# The density of states near the Fermi level and work function of films that contain nickel from calculation

We calculated the density of states near the Fermi level and work function of 10 films that contain nickel with LDA, using CP2K, and collected the results in the table below. All calculations used structures previously relaxed with r2SCAN.

| crystal | crystal structure | film | DOS within 0.2 eV of the Fermi level (states/eV per atom) | work function (eV) |
|---|---|---|---|---|
| ZrNi(010) | Cmcm | 4.9 Å | 1.066 | 3.73 |
| YAl3Ni(010) | Pnma | 4.0 Å | 0.948 | 3.90 |
| KNi2Se2(100) | I4/mmm | 7.7 Å | 1.062 | 3.95 |
| LaNi2P2(100) | I4/mmm | 7.9 Å | 0.721 | 4.06 |
| NiSb2(010) | Pnnm | 6.3 Å | 0.880 | 4.49 |
| Ni2Cu7(10-10) | P-31m | 7.5 Å | 0.638 | 4.71 |
| Ni3Ag2Sn2(010) | Cm | 6.0 Å | 0.738 | 4.73 |
| NiAg2Sn(100) | P4/nmm | 8.4 Å | 0.452 | 4.74 |
| NiCuSb2(11-20) | P-3m1 | 8.1 Å | 0.433 | 4.75 |
| Ni3Si(311) | Cu3Au type | 7.3 Å | 0.938 | 4.86 |

Crystals with a larger work function mostly showed a lower density of states near the Fermi level. Against this tendency, the work function of Ni3Si(311) (4.86 eV) exceeded that of Ni2Cu7(10-10) (4.71 eV), while the density of states near the Fermi level of Ni3Si(311), at 0.938 states/eV per atom, was higher than that of Ni2Cu7(10-10), at 0.638 states/eV per atom.